Crystals of space group P-62m that contain silicon: formation energy, density and volume per atom

The following 19 crystals of space group P-62m that contain silicon are listed with their formation energy, density and volume per atom, as calculated with PBEsol in the program GPAW. The mean atomic mass in the table is not a result of the calculations but follows directly from the chemical formula.

| crystal | mean atomic mass (u) | formation energy (eV/atom) | density (g/cm³) | volume per atom (Å³) |
|---|---|---|---|---|
| VCoSi | 46.0 | -0.593 | 6.5 | 11.79 |
| NiIrSi | 93.0 | -0.543 | 12.8 | 12.10 |
| NiPdSi | 64.4 | -0.682 | 8.6 | 12.36 |
| Ti3Co3SiGe2 | 54.9 | -0.744 | 7.0 | 13.05 |
| Pd2Si | 80.3 | -0.744 | 9.6 | 13.93 |
| Ti3Co3Si2Pb | 64.9 | -0.527 | 7.6 | 14.09 |
| PdWSi | 106.1 | -0.233 | 12.5 | 14.15 |
| PdPtSi | 109.9 | -0.752 | 12.8 | 14.25 |
| Pt2Si | 139.4 | -0.656 | 16.1 | 14.40 |
| Hf3Co3SiGe2 | 98.4 | -0.759 | 11.3 | 14.51 |
| Zr3Co3SiGe2 | 69.3 | -0.797 | 7.8 | 14.78 |
| Ti3Pt3Si2Ge | 95.3 | -0.937 | 10.6 | 14.97 |
| ZrRuSi | 73.5 | -0.984 | 7.8 | 15.58 |
| Zr3Cu3PdSi2 | 69.7 | -0.639 | 7.4 | 15.64 |
| Ti6SiGe2 | 51.2 | -0.713 | 5.4 | 15.69 |
| Ta6Si2Ge | 134.9 | -0.377 | 13.7 | 16.30 |
| Zr3Ti3SiGe2 | 65.6 | -0.851 | 6.2 | 17.48 |
| LuAgSi | 103.6 | -0.628 | 9.4 | 18.35 |
| LiYSi | 41.3 | -0.640 | 3.5 | 19.48 |

There is no obvious connection here between the volume per atom and the density. To obtain the density, the mean atomic mass is divided by the volume per atom. For masses in u and volumes in Å³, the result is multiplied by 1.6605 to express it in g/cm³. Among these crystals, the volume per atom is largest for LiYSi and smallest for VCoSi, at 19.48 Å³ and 11.79 Å³ respectively.